# Volume per atom, shear modulus and elastic constant C44 in a set of crystals of space group P4/nmm

All 10 crystals of space group P4/nmm in the table were run with PBEsol in the unnamed code, and the columns give volume per atom, shear modulus and elastic constant C44.

```
crystal     volume per atom (Å³)  shear modulus (GPa)  C44 (GPa)
TiRuGe                     15.74                   49         26
Lu2BiN                     21.21                   25         21
ScTiSi                     17.60                   52         63
MoSiGe                     14.05                  165        180
KLaHfO4                    15.49                   44         38
VWN                        10.87                  162        116
BaZnPdSb2                  24.38                   27         37
TaSeN                      13.65                   66         65
LaMnAs                     19.91                   27         33
Na2Ag2TeSe                 23.01                   15         13
```

In general, a higher shear modulus goes with a smaller volume per atom in this table. ScTiSi goes against this: its shear modulus is higher than that of KLaHfO4 (52 GPa against 44 GPa), yet its volume per atom is larger, 17.60 Å³ against 15.49 Å³. Of all entries, BaZnPdSb2 shows the largest volume per atom, 24.38 Å³, and VWN the smallest, 10.87 Å³.